This entry collects net spin moment per atom and density of states near the Fermi level for 10 films that contain iron. None of the values is measured: I calculated all of them in the unnamed code with r2SCAN. The structures used here had been relaxed beforehand with PBEsol, not with the method of the calculations themselves.

| crystal | crystal structure | film | net moment per atom (μB) | DOS within 0.2 eV of the Fermi level (states/eV per atom) |
|---|---|---|---|---|
| Mn2Fe2Co(010) | Cm | 3.6 Å | 3.0 | 0.637 |
| EuFe2As2(101) | I4/mmm | 11.0 Å | 2.3 | 0.876 |
| MnFeSeS(11-20) | R3m | 7.0 Å | 1.7 | 0.499 |
| FeCo2Ni3(110) | P4mm | 6.9 Å | 1.5 | 0.929 |
| Fe3Ni5Ru2(101) | – | 10 Å, Ru at the surface | 1.4 | 0.634 |
| AlFe(110) | CsCl type | 8.3 Å | 1.1 | 0.625 |
| MnFeB2(100) | – | 7 Å, Fe at the surface | 1.0 | 0.511 |
| MnFeP2(010) | Pmn2_1 | 15.5 Å | 0.7 | 0.547 |
| FeNi3B4(010) | Amm2 | 5.7 Å | 0.2 | 0.412 |
| Fe3Ni5Pd2B10(010) | – | 7 Å, Pd at the surface | 0.2 | 0.344 |

With densities of states near the Fermi level of 0.637 states/eV per atom and 0.634 states/eV per atom, Mn2Fe2Co(010) and Fe3Ni5Ru2(101) are almost alike in this respect. Their net spin moments per atom, 3.0 μB and 1.4 μB, are not. Where one crystal has a higher density of states near the Fermi level than another, its net spin moment per atom is usually larger too.

The net spin moment per atom of AlFe(110) is smaller than that of MnFeSeS(11-20) (1.1 μB against 1.7 μB), even though AlFe(110) has the higher density of states near the Fermi level (0.625 states/eV per atom against 0.499 states/eV per atom). I compared the 3 crystals that contain boron with the remainder. Their mean net spin moment per atom is 0.5 μB, that of the others 1.7 μB.